The following table gives ionisation energy, band gap and electron affinity for 7 films that contain arsenic. Each value is a calculated one. The method is PBEsol+D3(BJ), and the program is VASP. Before these calculations, the structures were relaxed with a different method, r2SCAN.

\begin{tabular}{lrrrrr}
\hline
crystal & crystal structure & film & ionisation energy (eV) & band gap (eV) & electron affinity (eV) \\
\hline
BeSnAs2(110) & I-42d & 4.0 Å & 5.2 & 0.798 & 4.38 \\
CdSnAs2(110) & I-42d & 4.3 Å & 5.3 & 1.074 & 4.23 \\
AlGa2Sb2As(100) & Imm2 & 8.6 Å & 4.7 & 0.468 & 4.22 \\
AlGa4As5(010) & Cm & 8.1 Å & 5.1 & 0.997 & 4.07 \\
Ga2InSbAs2(100) & Imm2 & 4.2 Å & 5.0 & 1.245 & 3.80 \\
Al2GaAs3(11-20) & P3m1 & 4.0 Å & 5.6 & 1.809 & 3.74 \\
CaBe2As2(11-20) & P-3m1 & 7.7 Å & 4.1 & 1.335 & 2.78 \\
\hline
\end{tabular}

The electron affinity is largest for BeSnAs2(110), at 4.38 eV. It is smallest for CaBe2As2(11-20), at 2.78 eV. In most cases, a larger band gap comes with a smaller electron affinity. An exception is BeSnAs2(110). Its band gap of 0.798 eV is larger than the 0.468 eV of AlGa2Sb2As(100). Its electron affinity of 4.38 eV is larger than the 4.22 eV of AlGa2Sb2As(100).